This page gives calculated densities of states near the Fermi level for 11 crystals that contain tantalum. The calculations were done in GPAW 26.7.0 at the WC level. These calculations start from structures that had already been relaxed with PBEsol. The mean atomic mass is not a calculated result. It follows directly from the formula.

```
crystal	structure	DOS within 0.2 eV of the Fermi level (states/eV per atom)	mean atomic mass (u)
TaNbW4	F-43m	1.045	168.20
ZrTaCu	I4mm	0.932	111.91
TaNbMo4	F-43m	1.163	109.61
TaP	WC type	0.147	105.96
TaB	Cmcm	0.213	95.88
TaAlCu	Cmmm	0.422	90.49
TaAlCo	Cmmm	0.783	88.95
Ta3VWC5	Imm2	0.448	83.77
TaNbV4	F-43m	1.520	79.60
TaNbN2	P3m1	0.251	75.47
TaNbC2	P-6m2	0.450	74.47
```

In terms of density of states near the Fermi level, TaP sits at the low end with 0.147 states/eV per atom and TaNbV4 at the high end with 1.520 states/eV per atom. For these crystals, knowing the mean atomic mass tells you little about the density of states near the Fermi level. If we split the table, the 5 crystals that contain niobium average 0.886 states/eV per atom in density of states near the Fermi level, and the remaining ones 0.491 states/eV per atom.